Below are the volume per atom, formation energy and density of 8 crystals that contain thallium. All values come from PBEsol calculations run in VASP.

```json
[
  {"crystal": "Cr4GaTlC2", "structure": "P-6m2", "volume per atom (Å³)": 11.7, "formation energy (eV/atom)": -0.01, "density (g/cm³)": 8.960},
  {"crystal": "Na8Tl2Br2ClF7", "structure": "Pm", "volume per atom (Å³)": 17.7, "formation energy (eV/atom)": -2.13, "density (g/cm³)": 4.328},
  {"crystal": "NaTlO", "structure": "P4/nmm", "volume per atom (Å³)": 20.0, "formation energy (eV/atom)": -0.65, "density (g/cm³)": 6.726},
  {"crystal": "YGaTl", "structure": "P-62m", "volume per atom (Å³)": 23.0, "formation energy (eV/atom)": -0.43, "density (g/cm³)": 8.754},
  {"crystal": "CsTlSnCl6", "structure": "F-43m", "volume per atom (Å³)": 28.6, "formation energy (eV/atom)": -1.32, "density (g/cm³)": 4.311},
  {"crystal": "In3TlAs4", "structure": "P3m1", "volume per atom (Å³)": 28.7, "formation energy (eV/atom)": -0.10, "density (g/cm³)": 6.130},
  {"crystal": "TlBi", "structure": "CsCl type", "volume per atom (Å³)": 29.5, "formation energy (eV/atom)": 0.06, "density (g/cm³)": 11.650},
  {"crystal": "AlGa3TlSb5", "structure": "R3m", "volume per atom (Å³)": 30.3, "formation energy (eV/atom)": -0.04, "density (g/cm³)": 5.755}
]
```

Looking at the formation energy, TlBi comes out on top with 0.06 eV/atom, and Na8Tl2Br2ClF7 comes last with -2.13 eV/atom. Crystals with a higher density tend to have a higher formation energy as well, though not in every case. The trend does not hold for NaTlO and AlGa3TlSb5. The density is 6.726 g/cm³ for NaTlO and 5.755 g/cm³ for AlGa3TlSb5, while the formation energy is -0.65 eV/atom for NaTlO, which is lower than the -0.04 eV/atom of AlGa3TlSb5.

Calculations of this kind do not show whether all of these crystals can be made, and some of them exist only on paper.